Calculated gap between filled and empty levels and maximum shift of a host atom of point defects in crystals that contain selenium

The following table gives the gap between filled and empty levels and maximum shift of a host atom of 10 point defects in crystals that contain selenium, as calculated in GPAW with PBE.

<table>
<tr><th>crystal</th><th>crystal structure</th><th>defect</th><th>gap between filled and empty levels (eV)</th><th>max. shift of a host atom (Å)</th></tr>
<tr><td>Ga2TeSe</td><td>–</td><td>Se-on-Ga antisite (next to 1 Ga and 3 Se), sheet, cell of 36 atoms</td><td>0.00</td><td>0.473</td></tr>
<tr><td>Mg3Cd3Te5Se</td><td>P3m1</td><td>Cd vacancy (site 2 of 3), cell of 35 atoms</td><td>0.00</td><td>0.263</td></tr>
<tr><td>Zn4Te3Se</td><td>R3m</td><td>Zn vacancy (site 4 of 4), cell of 31 atoms</td><td>0.00</td><td>0.224</td></tr>
<tr><td>TaMoSe2S2</td><td>–</td><td>Ta vacancy, sheet, cell of 35 atoms</td><td>0.00</td><td>0.210</td></tr>
<tr><td>LiGaSe2</td><td>R3m</td><td>Ga-on-Li antisite, cell of 28 atoms</td><td>0.14</td><td>0.207</td></tr>
<tr><td>GaCuSe2</td><td>I-42d</td><td>Cu vacancy, cell of 31 atoms</td><td>0.00</td><td>0.111</td></tr>
<tr><td>Pt2TeSe3</td><td>–</td><td>Te-on-Se antisite (site 1 of 3), sheet, cell of 24 atoms</td><td>0.39</td><td>0.100</td></tr>
<tr><td>Pb2SeS</td><td>R-3m</td><td>Se vacancy, cell of 27 atoms</td><td>0.46</td><td>0.079</td></tr>
<tr><td>PtSe2</td><td>–</td><td>Se vacancy, sheet, cell of 35 atoms</td><td>0.63</td><td>0.067</td></tr>
<tr><td>ZrHf2Se3S3</td><td>–</td><td>Zr-on-Hf antisite (next to 2 S and 4 Se), sheet, cell of 27 atoms</td><td>0.72</td><td>0.016</td></tr>
</table>

Of the crystals in the table, the Se-on-Ga antisite in Ga2TeSe has the largest maximum shift of a host atom, at 0.473 Å, and the Zr-on-Hf antisite in ZrHf2Se3S3 has the smallest, at 0.016 Å. In most cases, a larger maximum shift of a host atom goes together with a smaller gap between filled and empty levels.

One exception: the Ga-on-Li antisite in LiGaSe2 has a larger maximum shift of a host atom than the Cu vacancy in GaCuSe2 (0.207 Å against 0.111 Å), while the gap between filled and empty levels of the Ga-on-Li antisite in LiGaSe2 is larger (0.14 eV against 0.00 eV). The 4 crystals that contain tellurium have a mean maximum shift of a host atom of 0.265 Å. For the others, the mean is 0.115 Å.